### Electron affinity, minimum direct gap and ionisation energy for a set of films with (110) faces

This entry covers 7 films with (110) faces. Their electron affinity, minimum direct gap and ionisation energy were calculated with PBE0, using the unnamed code. PBEsol was used for the preceding structure relaxation.

| crystal | crystal structure | film | electron affinity (eV) | minimum direct gap (eV) | ionisation energy (eV) |
|---|---|---|---|---|---|
| ScNiSb(110) | half-Heusler | 14.9 Å | 3.27 | 1.2 | 4.3 |
| MgF2(110) | rutile | 13.1 Å | 1.98 | 9.0 | 10.9 |
| ScAlN2(110) | P4/mmm | 17.2 Å | 1.61 | 2.9 | 4.5 |
| ScInN2(110) | P4/mmm | 4.5 Å | 3.00 | 2.2 | 4.4 |
| SiGeO4(110) | I4_1md | 6.5 Å | 4.54 | 5.6 | 10.1 |
| InAs(110) | zinc blende | 19.4 Å | 3.99 | 1.6 | 5.5 |
| Si2N2O(110) | Cmc2_1 | 14.1 Å | 2.05 | 6.2 | 8.0 |

MgF2(110) has the highest ionisation energy in the table, at 10.9 eV. ScNiSb(110) has the lowest, at 4.3 eV. In this table, the ionisation energy tends to be higher where the minimum direct gap is larger. ScAlN2(110) and InAs(110) do not fit the tendency. The minimum direct gap is 2.9 eV for ScAlN2(110) and 1.6 eV for InAs(110). The ionisation energy is 4.5 eV for ScAlN2(110) and 5.5 eV for InAs(110), so the ionisation energy of ScAlN2(110) is lower. Averaged over the 3 crystals that contain scandium, the ionisation energy is 4.4 eV. Averaged over all others, it is 8.6 eV.